# Maximum zone-centre phonon frequency without LO shift, lattice parameter a, density of states near the Fermi level and Fermi velocity of crystals with the rock-salt structure

Calculations with PW91 in SIESTA gave the maximum zone-centre phonon frequency without LO shift, lattice parameter a, density of states near the Fermi level and Fermi velocity listed here for 14 crystals with the rock-salt structure.

```
crystal  max. phonon at Γ, no LO shift (cm⁻¹)  a (Å)  DOS within 0.2 eV of the Fermi level (states/eV per atom)  mean Fermi velocity (×10⁵ m/s)
MoC                                     381.6   4.38                                                       0.65                           5.682
TiB                                     512.3   4.53                                                       0.61                           5.727
GaAs                                    103.8   5.43                                                       0.58                           9.058
ZrAs                                    222.0   5.49                                                       0.51                           7.279
SnC                                     179.5   4.88                                                       0.50                           6.752
TiN                                     508.8   4.26                                                       0.43                           7.025
AlAs                                    175.2   5.33                                                       0.42                           7.194
NbC                                     519.2   4.49                                                       0.38                           7.934
ZrN                                     480.0   4.61                                                       0.33                          10.240
TaC                                     538.5   4.49                                                       0.32                           9.507
TiSi                                    386.7   5.11                                                       0.30                           3.418
ZrSi                                    350.2   5.41                                                       0.25                           4.400
SiC                                     401.4   4.08                                                       0.17                           5.251
ZrC                                     422.6   4.72                                                       0.15                           5.615
```

At 538.5 cm⁻¹, the maximum zone-centre phonon frequency without LO shift of TaC is the highest in the table. The lowest is that of GaAs, at 103.8 cm⁻¹. Crystals with a larger lattice parameter a mostly have a lower maximum zone-centre phonon frequency without LO shift. Compare TiB and SiC: the lattice parameter a is 4.53 Å for TiB and 4.08 Å for SiC, while the maximum zone-centre phonon frequency without LO shift is 512.3 cm⁻¹ and 401.4 cm⁻¹. So the crystal with the larger lattice parameter a here has the higher maximum zone-centre phonon frequency without LO shift. GaAs and ZrSi have nearly the same lattice parameter a, 5.43 Å and 5.41 Å, but clearly different maximum zone-centre phonon frequencies without LO shift, 103.8 cm⁻¹ and 350.2 cm⁻¹. Of the crystals, 3 contain arsenic. Their mean maximum zone-centre phonon frequency without LO shift is 167.0 cm⁻¹, compared with 425.5 cm⁻¹ for the remainder.